### Table: elastic constant C11 and Debye temperature for crystals with the half-Heusler structure that contain germanium

We ran PBEsol calculations in Quantum ESPRESSO on 14 crystals with the half-Heusler structure that contain germanium and collected their elastic constant C11 and Debye temperature in the table below.

\begin{tabular}{lrr}
\hline
crystal & C11 (GPa) & elastic Debye temperature (K) \\
\hline
TiPdGe & 195 & 354.96 \\
ZrPtGe & 225 & 311.58 \\
TaIrGe & 295 & 309.22 \\
ScAuGe & 147 & 278.46 \\
ZrPdGe & 201 & 342.56 \\
LiAlGe & 119 & 490.46 \\
HfPtGe & 227 & 281.14 \\
TiNiGe & 265 & 495.09 \\
AlCuGe & 101 & 182.05 \\
HfPdGe & 202 & 298.45 \\
NaAlGe & 105 & 384.46 \\
CoSiGe & 213 & 397.25 \\
TiPtGe & 225 & 326.38 \\
LiInGe & 92 & 318.45 \\
\hline
\end{tabular}

Do not look for a trend between the elastic constant C11 and the Debye temperature here, because the table does not show one. Of all the entries, TiNiGe has the highest Debye temperature, at 495.09 K, and AlCuGe has the lowest, at 182.05 K. For TiPdGe 354.96 K, ZrPdGe 342.56 K, HfPdGe 298.45 K, where one element steps down its group, the Debye temperature drops steadily from one member to the next.